Calculated density of states near the Fermi level and defect formation energy of lanthanum vacancies

What follows is a table of density of states near the Fermi level and defect formation energy for 6 lanthanum vacancies, computed with CP2K 2026.2 at the PBE level.

| crystal | crystal structure | defect | DOS within 0.4 eV of the Fermi level (states/eV per atom) | defect formation energy (eV) |
|---|---|---|---|---|
| La6MgIn | Cm | La vacancy (site 4 of 6), cell of 23 atoms | 1.26 | 1.44 |
| LaPd5 | P6/mmm | La vacancy, cell of 35 atoms | 0.85 | 2.31 |
| La2FeRuSi2 | P-4m2 | La vacancy, cell of 23 atoms | 0.79 | 2.91 |
| LaIn3 | Cu3Au type | La vacancy, cell of 31 atoms | 0.54 | 2.92 |
| LaIrGe3 | I4mm | La vacancy, cell of 24 atoms | 0.34 | 3.86 |
| LaNi2P2 | I4/mmm | La vacancy, cell of 24 atoms | 0.56 | 4.09 |

Across the table, crystals with a higher density of states near the Fermi level tend to have a lower defect formation energy, although the trend is not strict. Set against the La vacancy in LaIn3, the La vacancy in LaNi2P2 breaks the pattern: with 0.56 states/eV per atom its density of states near the Fermi level is higher than the 0.54 states/eV per atom of the La vacancy in LaIn3, but with 4.09 eV its defect formation energy is higher than the 2.92 eV of the La vacancy in LaIn3. The density of states near the Fermi level ranges from 0.34 states/eV per atom for the La vacancy in LaIrGe3 up to 1.26 states/eV per atom for the La vacancy in La6MgIn.

Every defect is treated as neutral, and its energy is given for the exchange of atoms with the pure elements.